Here you find calculated elastic constant C13, lattice parameter a, shear modulus and bulk modulus for 10 crystals with the wurtzite structure. The method is PET-MAD-S 1.6, and the program is UPET 0.3.1.

```
crystal  C13 (GPa)   a (Å)  shear modulus (GPa)  bulk modulus (GPa)
ZnTe          24.5  4.3090                24.05               46.91
BeSe          28.8  3.6443                53.01               76.84
BP            30.9  3.1960               158.28              168.38
MgSe          33.5  4.2274                17.20               47.49
BeS           37.0  3.4388                64.28               95.86
ZnS           45.0  3.8089                33.11               75.48
CdS           46.1  4.1689                14.89               61.24
ZnO          111.1  3.2330                41.10              148.35
WP           125.5  3.0440                16.10              121.58
WN           261.0  2.9543                81.75              261.48
```

ZnTe has the largest lattice parameter a in the table, with 4.3090 Å. WN has the smallest lattice parameter a, with 2.9543 Å. Crystals with a higher bulk modulus tend to have a smaller lattice parameter a. Not all crystals follow it. BP has a higher bulk modulus than WP, 168.38 GPa versus 121.58 GPa. Its lattice parameter a, however, is larger: 3.1960 Å versus 3.0440 Å.